Using vdW-DF-C09 within SIESTA 5.4.2, we calculated the minimum direct gap, layer spacing and mean nearest-neighbour distance of 9 sheets that contain sulfur. The results are collected in the table.

```
crystal	form	minimum direct gap (eV)	layer spacing (Å)	mean nearest-neighbour distance (Å)
GaS	2 layers	2.17	7.7001	2.3606
GeS	2 layers	1.44	5.2199	2.4535
MoSeS	parallel, S over a hollow	1.06	6.2586	2.4580
ZrHf2S6	2 layers	1.05	5.7090	2.5371
InS	3 layers	1.22	8.0509	2.5470
ZrHf2Se3S3	3 layers	0.65	5.9342	2.5779
ZrSeS	3 layers	0.99	5.8921	2.6008
Sn3Se2S4	2 layers	0.82	5.8481	2.6317
YBi2SbS6	2 layers	0.96	9.0093	2.7011
```

Among the crystals considered, GaS has the largest minimum direct gap (2.17 eV), while ZrHf2Se3S3 has the smallest (0.65 eV). With some exceptions, the crystals with a larger minimum direct gap show a smaller mean nearest-neighbour distance. A counterexample is given by YBi2SbS6 and ZrHf2Se3S3. With a minimum direct gap of 0.96 eV, YBi2SbS6 exceeds ZrHf2Se3S3 (0.65 eV) in this respect, but its mean nearest-neighbour distance, 2.7011 Å, is larger than the 2.5779 Å found for ZrHf2Se3S3. Crystals that contain selenium, 4 in number, show a mean minimum direct gap of 0.88 eV, whereas the others show a mean of 1.37 eV.